### Crystals of four elements and their density, net spin moment per atom and mean nearest-neighbour distance

We report the density, net spin moment per atom and mean nearest-neighbour distance of 10 crystals of four elements. The values were obtained from r2SCAN+D3(BJ) calculations in VASP. The column for mean atomic mass is derived from the formula, not from the calculations.

```
crystal     structure  mean atomic mass (u)  density (g/cm³)  net moment per atom (μB)  mean nearest-neighbour distance (Å)
MnH4Cl2O2        C2/m                  18.0            2.398                      0.56                                1.372
CuH4Cl2O2        Pmna                  18.9            2.669                      0.11                                1.339
MnH4S2Cl2        C2/m                  21.6            2.184                      0.56                                1.709
Zr2TiVS8        P-3m1                  44.8            3.636                      0.08                                2.481
VSnSe2S2         P3m1                  65.3            4.932                      0.17                                2.518
VW3Se2S6         P3m1                  79.4            7.142                      0.08                                2.412
Hf2VTe2S4        C2/m                  87.9            5.863                      0.17                                2.548
VReTe2S2        P-6m2                  92.7            7.145                      0.19                                2.537
VPtTe2S2         P2/m                  94.2            6.942                      0.28                                2.492
VPt2Te3Se3       P3m1                 117.9            8.550                      0.18                                2.594
```

Separating the 3 crystals that contain chlorine from the rest gives mean net spin moment per atom values of 0.41 μB and 0.16 μB, respectively. For these crystals, knowing the density says little about the net spin moment per atom.